Calculated bulk moduli of crystals that contain tin

The table lists the bulk moduli of 9 crystals that contain tin, as calculated with PBEsol in the unnamed plane-wave code. The values of mean atomic mass were obtained from the formula, not from the calculations.

```
crystal            bulk modulus (GPa)  mean atomic mass (u)
SnClF (Pnma)                       14                  57.7
SnGe3 (I4/mmm)                     67                  84.1
Rb2SnBr6 (Fm-3m)                   13                  85.5
PbSnS2 (Pmc2_1)                    40                  97.5
ZnSnSb2 (P-4m2)                    48                 106.9
SnSb (Pm-3m)                       61                 120.2
Hf2SnC (P6_3/mmc)                 149                 121.9
PtSn2 (Fm-3m)                     106                 144.2
SnAu (P6_3/mmc)                    89                 157.8
```

Where the mean atomic mass is higher, the bulk modulus is mostly higher too. This tendency is not followed by PbSnS2 and SnGe3. Although PbSnS2 has the higher mean atomic mass (97.5 u, compared with 84.1 u for SnGe3), its bulk modulus of 40 GPa is lower than the 67 GPa of SnGe3. A further exception is found for SnAu and Hf2SnC: the mean atomic mass of SnAu is higher (157.8 u against 121.9 u), yet its bulk modulus is lower (89 GPa against 149 GPa). The lowest bulk modulus was calculated for Rb2SnBr6 and the highest for Hf2SnC, with values of 13 GPa and 149 GPa respectively. For SnSb and Hf2SnC, the mean atomic masses of 120.2 u and 121.9 u are close, whereas the bulk moduli, 61 GPa and 149 GPa, are not.